## Calculated defect formation energy and outward shift of the neighbours for point defects in crystals that contain manganese

Each of the 17 point defects in crystals that contain manganese in this table has its defect formation energy and outward shift of the neighbours given, calculated with SevenNet-l3i5 in SevenNet 0.13.0.

| crystal | crystal structure | defect | defect formation energy (eV) | mean outward shift of neighbours (Å) |
|---|---|---|---|---|
| Mn2Cu2SbAs | P4mm | As-on-Sb antisite, cell of 24 atoms | -0.449 | -0.10 |
| MnB2 | P6/mmm | B vacancy, cell of 23 atoms | -0.032 | -0.08 |
| MnPdAs | P-62m | As vacancy (next to 3 Mn and 6 Pd), cell of 26 atoms | -0.012 | -0.11 |
| MnS | R-3m | Mn vacancy, cell of 27 atoms | 0.020 | 0.10 |
| MnFeNi6 | Fm-3m | Ni-on-Fe antisite, cell of 32 atoms | 0.241 | 0.00 |
| Mn6FeCu | Pm-3 | Cu vacancy, cell of 31 atoms | 0.391 | -0.04 |
| MnFe2Ni6Pd3 | Pm | Ni vacancy (next to 2 Fe, 2 Mn, 4 Ni and 4 Pd), cell of 23 atoms | 0.857 | -0.01 |
| MnGaCo2 | Heusler | Co vacancy, cell of 31 atoms | 0.879 | -0.05 |
| MnBi2Te4 | – | Bi-on-Te antisite (next to 3 Mn), sheet, cell of 28 atoms | 0.935 | 0.18 |
| Mg2Mn2N | P4/mmm | Mn vacancy (10-fold site), cell of 29 atoms | 1.049 | 0.18 |
| Mn | fcc | Mn vacancy, cell of 26 atoms | 1.100 | -0.04 |
| Sc2MnSe4 | spinel | Mn vacancy, cell of 27 atoms | 1.455 | 0.03 |
| MnGa4 | Im-3m | Mn vacancy, cell of 29 atoms | 1.673 | -0.07 |
| MnNi9Pt2 | Cmmm | Pt vacancy, cell of 23 atoms | 1.754 | -0.05 |
| ZrMn2 | cubic Laves | Mn-on-Zr antisite, cell of 24 atoms | 1.971 | -0.08 |
| MnFeP2 | Pmn2_1 | P-on-Mn antisite, cell of 32 atoms | 1.995 | 0.11 |
| Mn3Ge | Cu3Au type | Ge vacancy, cell of 31 atoms | 2.696 | -0.08 |

The Mn-on-Zr antisite in ZrMn2 (defect formation energy 1.971 eV) and the P-on-Mn antisite in MnFeP2 (defect formation energy 1.995 eV) are nearly level in defect formation energy. In outward shift of the neighbours they differ clearly, -0.08 Å against 0.11 Å. The defect formation energy and the outward shift of the neighbours vary here without any clear connection.

The energies are for neutral defects, and the reference for added or removed atoms is the pure elements.